**Table of minimum direct gaps for crystals that contain phosphorus**

Below are the minimum direct gaps of 7 crystals that contain phosphorus. None of these numbers are measured. They come from LDA calculations done in GPAW. All structures used here come from an earlier relaxation with PBEsol. The mean atomic mass is listed for reference. It is fixed by the formula rather than computed.

\begin{tabular}{lrr}
\hline
crystal & minimum direct gap (eV) & mean atomic mass (u) \\
\hline
B4AsP3 (I-42m) & 1.53 & 26.39 \\
Al5As2P3 (Imm2) & 1.25 & 37.77 \\
AlB2SbP2 (P3m1) & 0.64 & 38.72 \\
AuBiP2O7 (C2) & 3.18 & 52.72 \\
Ga5InAs4P2 (Pm) & 0.44 & 68.76 \\
AlIn5As2P4 (Cm) & 0.47 & 72.90 \\
AlIn3SbP3 (R3m) & 0.29 & 73.27 \\
\hline
\end{tabular}

In most cases, a crystal whose mean atomic mass is higher has a minimum direct gap that is smaller. An example that does not fit is AuBiP2O7 against Al5As2P3: 52.72 u against 37.77 u in mean atomic mass, but 3.18 eV against 1.25 eV in minimum direct gap, so the minimum direct gap of AuBiP2O7 is larger. Looking at the minimum direct gap, the range runs from 0.29 eV for AlIn3SbP3 up to 3.18 eV for AuBiP2O7.